Table of band gap, electron affinity and ionisation energy for films that contain magnesium

Listed are 13 films that contain magnesium with their band gap, electron affinity and ionisation energy, all calculated with PBEsol as implemented in CP2K. The crystal structures were relaxed beforehand with r2SCAN.

| crystal | crystal structure | film | band gap (eV) | electron affinity (eV) | ionisation energy (eV) |
|---|---|---|---|---|---|
| MgTaNbO6(100) | P-42_1m | 7.1 Å | 2.785 | 5.234 | 8.02 |
| MgBi2O6(100) | P4_2/mnm | 7.3 Å | 0.680 | 7.145 | 7.83 |
| BaMgC2O6(11-20) | R-3m | 5.0 Å | 3.906 | 2.630 | 6.54 |
| MgZn4S5(11-20) | R3m | 3.9 Å | 3.052 | 3.281 | 6.33 |
| MgZn2O3(010) | Imm2 | 19.4 Å | 1.400 | 4.849 | 6.25 |
| MgHfIn2O6(11-20) | P-3m1 | 7.0 Å | 1.813 | 4.111 | 5.92 |
| MgZnO2(11-20) | P3m1 | 8.2 Å | 2.031 | 3.762 | 5.79 |
| MgCdTe2(11-20) | R3m | 4.6 Å | 2.501 | 3.234 | 5.73 |
| MgZnTe2(11-20) | P3m1 | 8.8 Å | 2.219 | 3.378 | 5.60 |
| Sr2MgWO6(100) | I4/m | 11.0 Å | 1.906 | 3.640 | 5.55 |
| MgHf2O5(001) | Cmcm | 5.2 Å | 3.280 | 2.202 | 5.48 |
| Li2MgZrO4(100) | I-4m2 | 8.4 Å | 3.851 | 1.621 | 5.47 |
| Mg3SnPb2Se6(010) | C2/m | 12.4 Å | 0.743 | 3.543 | 4.29 |

Where the electron affinity is larger, the band gap is mostly smaller. Compare MgTaNbO6(100) with Mg3SnPb2Se6(010): the electron affinity is 5.234 eV against 3.543 eV, while the band gap is 2.785 eV against 0.743 eV, so the band gap of MgTaNbO6(100) is larger despite its larger electron affinity. Among these crystals, the largest electron affinity belongs to MgBi2O6(100) and the smallest electron affinity to Li2MgZrO4(100).